# Crystals of two elements compared by density, band gap and volume per atom

The table below lists the density, band gap and volume per atom of 8 crystals of two elements, all calculated with r2SCANh in VASP.

```
crystal    structure  density (g/cm³)  band gap (eV)  volume per atom (Å³)
AgBr       rock salt            6.440            2.0                24.207
GaSb     zinc blende            5.554            1.0                28.625
SrO         P6_3/mmc            4.236            3.8                20.308
RbCl       rock salt            2.779            6.2                36.124
RbBr     zinc blende            2.370            5.3                57.938
NaCl       rock salt            2.224            6.7                21.814
KCl        rock salt            1.990            6.5                31.103
KBr      zinc blende            1.969            5.5                50.174
```

The band gap ranges from 1.0 eV for GaSb up to 6.7 eV for NaCl. As a general trend, a crystal with a higher density tends to have a smaller band gap. The trend does not hold for NaCl and KBr. Although the density of NaCl is higher (2.224 g/cm³ against 1.969 g/cm³), its band gap of 6.7 eV is larger than the 5.5 eV of KBr.